Calculated mean nearest-neighbour distance, band gap and ionisation energy of films with (110) faces that contain oxygen

We calculate mean nearest-neighbour distance, band gap and ionisation energy for 19 films with (110) faces that contain oxygen with PBE, using Quantum ESPRESSO 7.5, and list them below.

```
crystal          crystal structure                    film  mean nearest-neighbour distance (Å)  band gap (eV)  ionisation energy (eV)
LaSO(110)                     Cmce                   5.4 Å                                2.166          2.125                     4.1
Na6HgPb2O6(110)                  –  7 Å, Pb at the surface                                2.206          1.378                     4.4
MgO(110)                 rock salt                  22.5 Å                                2.096          2.144                     4.7
Na2HgO2(110)                I4/mmm                   9.8 Å                                2.131          1.911                     4.8
Mg3Zn2O5(110)               I4/mmm                   6.4 Å                                2.123          2.098                     5.1
Ba2YNbO6(110)                Fm-3m                  12.0 Å                                2.169          2.495                     5.2
Ba2ZnMoO6(110)               Fm-3m                   5.8 Å                                2.069          2.115                     5.3
ZrHfO4(110)                 I4_1/a                   5.4 Å                                2.066          2.912                     5.5
CdO(110)               zinc blende                  10.9 Å                                2.178          0.471                     5.7
NbCrO4(110)                 I4_1md                   4.7 Å                                1.868          0.772                     5.8
HfSiO4(110)                  F-43m                   8.7 Å                                1.677          0.708                     5.9
ZrO2(110)                 I4_1/amd                   7.1 Å                                2.006          3.253                     5.9
CaSeO3(110)                   Pnma                  10.3 Å                                1.840          4.125                     6.1
TiO2(110)                   rutile                  13.1 Å                                1.875          2.103                     7.4
SiO2(110)                   rutile                   9.0 Å                                1.746          3.568                     7.7
NbBO4(110)                I4_1/amd                   8.9 Å                                1.575          2.641                     7.9
SnSiO4(110)               I4_1/amd                   9.3 Å                                1.735          1.770                     7.9
SiGeO4(110)                 C222_1                  15.2 Å                                1.653          4.122                     8.2
SiCO4(110)                  C222_1                   4.5 Å                                1.440          6.371                     8.5
```

- Of all entries, SiCO4(110) shows the smallest mean nearest-neighbour distance, 1.440 Å, and Na6HgPb2O6(110) the largest mean nearest-neighbour distance, 2.206 Å.
- As a rule, where the mean nearest-neighbour distance is larger, the ionisation energy is lower.
- Not every pair follows the rule. The mean nearest-neighbour distance of CdO(110) is larger than that of MgO(110), 2.178 Å against 2.096 Å, yet its ionisation energy, 5.7 eV, is higher than that of MgO(110), 4.7 eV.